# Maximum atomic spin moment and density of states near the Fermi level of crystals that contain cobalt

The table lists the maximum atomic spin moment and density of states near the Fermi level of 12 crystals that contain cobalt. All values were calculated with PBEsol in Quantum ESPRESSO. The crystal structures had been relaxed with PBE before these calculations.

```json
[
  {"crystal": "Al4Co", "structure": "R-3m", "max. spin moment of an atom (μB)": 0.651, "DOS within 0.2 eV of the Fermi level (states/eV per atom)": 0.5},
  {"crystal": "Co3RuSi3Ge", "structure": "R3", "max. spin moment of an atom (μB)": 0.286, "DOS within 0.2 eV of the Fermi level (states/eV per atom)": 0.6},
  {"crystal": "CoCu2SiTe4", "structure": "I-42m", "max. spin moment of an atom (μB)": 1.833, "DOS within 0.2 eV of the Fermi level (states/eV per atom)": 0.6},
  {"crystal": "FeCoB2", "structure": "P2_1/m", "max. spin moment of an atom (μB)": 1.069, "DOS within 0.2 eV of the Fermi level (states/eV per atom)": 0.7},
  {"crystal": "Fe3Co5", "structure": "Pmm2", "max. spin moment of an atom (μB)": 2.757, "DOS within 0.2 eV of the Fermi level (states/eV per atom)": 0.9},
  {"crystal": "CoNiCu", "structure": "I4mm", "max. spin moment of an atom (μB)": 1.761, "DOS within 0.2 eV of the Fermi level (states/eV per atom)": 0.9},
  {"crystal": "Fe2Co2Ni3", "structure": "I4mm", "max. spin moment of an atom (μB)": 2.603, "DOS within 0.2 eV of the Fermi level (states/eV per atom)": 1.0},
  {"crystal": "Fe2Co2Au3", "structure": "I4mm", "max. spin moment of an atom (μB)": 2.870, "DOS within 0.2 eV of the Fermi level (states/eV per atom)": 1.0},
  {"crystal": "Co2NiCu", "structure": "Pmm2", "max. spin moment of an atom (μB)": 1.776, "DOS within 0.2 eV of the Fermi level (states/eV per atom)": 1.1},
  {"crystal": "Co3Ni3Cu2", "structure": "P4mm", "max. spin moment of an atom (μB)": 1.824, "DOS within 0.2 eV of the Fermi level (states/eV per atom)": 1.3},
  {"crystal": "Co3Ru", "structure": "C2/m", "max. spin moment of an atom (μB)": 1.604, "DOS within 0.2 eV of the Fermi level (states/eV per atom)": 1.6},
  {"crystal": "TaCo4W", "structure": "F-43m", "max. spin moment of an atom (μB)": 0.329, "DOS within 0.2 eV of the Fermi level (states/eV per atom)": 1.6}
]
```

No clear link between maximum atomic spin moment and density of states near the Fermi level appears here. CoCu2SiTe4 and Co3Ni3Cu2 are close in maximum atomic spin moment: 1.833 μB and 1.824 μB. In density of states near the Fermi level they are far apart: 0.6 states/eV per atom and 1.3 states/eV per atom.